# Results for crystals that contain mercury: calculated band gap, transverse speed of sound, longitudinal speed of sound and Poisson's ratio

The 10 crystals that contain mercury considered here were each calculated with r2SCAN+D3(BJ), using GPAW 26.7.0, and their band gap, transverse speed of sound, longitudinal speed of sound and Poisson's ratio are collected in the table.

| crystal | band gap (eV) | transverse speed of sound (km/s) | longitudinal speed of sound (km/s) | Poisson's ratio |
|---|---|---|---|---|
| HgCdSe2 (P-4m2) | 0.22 | 1.410 | 3.24 | 0.38 |
| ZnHg2Te2S (P3m1) | 0.00 | 1.317 | 3.00 | 0.38 |
| Mg3HgSe2S2 (P3m1) | 1.69 | 2.025 | 4.36 | 0.36 |
| HgTe (zinc blende) | 0.00 | 1.321 | 2.78 | 0.35 |
| ZnHgS2 (P6_3mc) | 0.89 | 1.902 | 3.99 | 0.35 |
| ZnHgSe2 (P6_3mc) | 0.34 | 1.673 | 3.49 | 0.35 |
| HgTe (rock salt) | 0.00 | 1.441 | 2.93 | 0.34 |
| Zn3HgSe2S2 (P3m1) | 1.22 | 2.119 | 4.22 | 0.33 |
| LiHg (CsCl type) | 0.00 | 1.430 | 2.60 | 0.28 |
| LiMg2Hg (Heusler) | 0.00 | 2.471 | 4.14 | 0.22 |

- The 4 crystals that contain sulfur have a mean band gap of 0.95 eV, compared with 0.09 eV for the remaining ones.
- The data suggest a general tendency: where the band gap is larger, the longitudinal speed of sound is usually higher too.
- An exception is HgCdSe2. Its band gap (0.22 eV) is larger than that of LiMg2Hg (0.00 eV), yet its longitudinal speed of sound, 3.24 km/s, is lower than the 4.14 km/s of LiMg2Hg.